## Crystals that contain oxygen and their shear modulus and band gap

The table below lists the shear modulus and band gap of 14 crystals that contain oxygen, calculated with r2SCAN in the unnamed code. Not all of these crystals may be possible to make, and calculations of this kind cannot decide that. Some exist only on paper.

| crystal | structure | shear modulus (GPa) | band gap (eV) |
|---|---|---|---|
| SiO2 | P3_121 | 43.6 | 6.598 |
| La2ScAlO6 | R-3 | 71.7 | 4.884 |
| TiSiO4 | F-43m | 27.7 | 4.581 |
| LiReO4 | Fd-3m | 11.9 | 4.577 |
| LaNbO4 | P2/c | 57.0 | 3.873 |
| Lu2VAsO8 | I-4m2 | 63.1 | 3.827 |
| La2O3 | P-4m2 | 38.0 | 2.499 |
| K2O | antifluorite | 14.8 | 2.252 |
| MgZnIn4O8 | F-43m | 64.6 | 2.231 |
| Sr2Ca2Sb2O | Imm2 | 29.8 | 1.246 |
| V4N3O | Pm-3m | 124.2 | 0.000 |
| Ba2Fe2Se2OF2 | I4/mmm | 35.9 | 0.000 |
| NbPbO3 | cubic perovskite | 41.7 | 0.000 |
| BaCaTiRuO6 | Pmmm | 87.8 | 0.000 |

Sorting by band gap does not sort the crystals by shear modulus in any clear way, so the two seem unrelated in this table. A similar band gap does not mean a similar shear modulus. K2O and MgZnIn4O8 have a band gap of 2.252 eV and 2.231 eV, but a shear modulus of 14.8 GPa and 64.6 GPa.